### Substitution energy and change in volume per atom for a set of point defects in crystals that contain strontium

The table below lists the substitution energy and change in volume per atom of 14 point defects in crystals that contain strontium, which we calculate with PET-OMAD-S in UPET.

```
crystal,crystal structure,defect,substitution energy (eV),change in volume (%)
SrCaCu2Sb2,P-3m1,"Pt-doped, cell of 24 atoms",-0.537,0.7
SrAg2Si2,I4/mmm,"As-doped, cell of 25 atoms",-0.504,0.8
SrNb3O6,R3m,"Y-doped, cell of 70 atoms",-0.381,-0.4
SrGa2CdPd,Cmme,"Mg-doped, cell of 30 atoms",0.012,0.2
Ba3SrSi8,R32,"Zn-doped, cell of 24 atoms",0.100,0.2
SrPd2As2,I4/mmm,"Ba-doped, cell of 25 atoms",0.167,1.2
SrPb3Se2S2,R-3m,"Ba-doped, cell of 32 atoms",0.208,1.1
SrCu2O3,Pmmn,"Lu-doped, cell of 48 atoms",0.210,-1.4
Sr2TiRuO6,P4/mmm,"Ba-doped, cell of 40 atoms",0.256,0.8
SrCd2As2,P-3m1,"In-doped, cell of 30 atoms",0.301,0.5
SrHg,CsCl type,"Ga-doped, cell of 32 atoms",0.475,-0.3
Sr3Ca2O5,C2/m,"Ba-doped, cell of 30 atoms",0.932,1.8
SrSiO3,cubic perovskite,"Ba-doped, cell of 40 atoms",1.422,1.5
Sr2TiPbO6,P4mm,"V-doped, cell of 40 atoms",1.744,-0.5
```

In this table, the change in volume per atom does not follow the substitution energy in any clear way. The substitution energy hardly separates Ba-doped SrPb3Se2S2 (0.208 eV) from Lu-doped SrCu2O3 (0.210 eV), yet their change in volume per atom does: 1.1 % against -1.4 %.